### Elastic constant C11 and density of states near the Fermi level of crystals that contain tellurium

Below are 8 crystals that contain tellurium. For each, the table gives elastic constant C11 and density of states near the Fermi level as calculated with PBE+D3(BJ) in the unnamed plane-wave code.

<table>
<tr><th>crystal</th><th>structure</th><th>C11 (GPa)</th><th>DOS within 0.2 eV of the Fermi level (states/eV per atom)</th></tr>
<tr><td>NbWTe2S2</td><td>P3m1</td><td>151.9</td><td>0.640</td></tr>
<tr><td>Ni2TeSe</td><td>P4mm</td><td>105.5</td><td>0.908</td></tr>
<tr><td>TiTeSe</td><td>P3m1</td><td>96.0</td><td>0.417</td></tr>
<tr><td>Nb2Te3Se</td><td>P3m1</td><td>95.8</td><td>1.042</td></tr>
<tr><td>ZrHf2Te3Se3</td><td>P3m1</td><td>84.0</td><td>0.238</td></tr>
<tr><td>ZrTeSe</td><td>P3m1</td><td>82.6</td><td>0.255</td></tr>
<tr><td>NbWTeS3</td><td>P3m1</td><td>78.4</td><td>0.696</td></tr>
<tr><td>NbTeS</td><td>P-6m2</td><td>61.0</td><td>1.160</td></tr>
</table>

In this table, elastic constant C11 and density of states near the Fermi level show no clear relation.